This exercise uses calculated data for 8 crystals of space group I-4m2 that contain selenium. The table gives band gap, effective hole mass and formation energy, obtained with PBE in GPAW. Note on the mass column: it comes from the formula alone, not from the calculations.

| crystal | band gap (eV) | hole mass (mₑ) | mean atomic mass (u) | formation energy (eV/atom) |
|---|---|---|---|---|
| ZnCd2Te2Se | 0.55 | 0.14 | 104.1 | -0.5093 |
| BeCd2Te2Se | 0.93 | 0.22 | 94.7 | -0.4441 |
| Be2HgTe2Se | 0.73 | 0.22 | 92.1 | -0.3346 |
| Zn2HgSe2S | 0.38 | 0.13 | 86.9 | -0.5589 |
| Zn2CdSe2S | 1.00 | 0.24 | 72.2 | -0.6933 |
| Sc2GeSe4 | 0.53 | 0.51 | 68.3 | -1.2038 |
| MgZn2Se2S | 1.80 | 0.36 | 57.5 | -0.9074 |
| MgZn2SeS2 | 1.91 | 0.42 | 49.7 | -0.9788 |

For Sc2GeSe4 the effective hole mass is 0.51 mₑ, the largest value in the table. For Zn2HgSe2S it is 0.13 mₑ, the smallest value. Compare any two crystals in the table. In most cases, the one with the higher mean atomic mass has the smaller effective hole mass. BeCd2Te2Se and Zn2HgSe2S run against this tendency. Although BeCd2Te2Se has the higher mean atomic mass (94.7 u, compared with 86.9 u for Zn2HgSe2S), its effective hole mass of 0.22 mₑ is larger than the 0.13 mₑ of Zn2HgSe2S. Split the table into two groups. The 3 crystals that contain tellurium have a mean effective hole mass of 0.19 mₑ. The others have a mean of 0.33 mₑ.

Band gaps calculated with PBE are usually smaller than measured ones.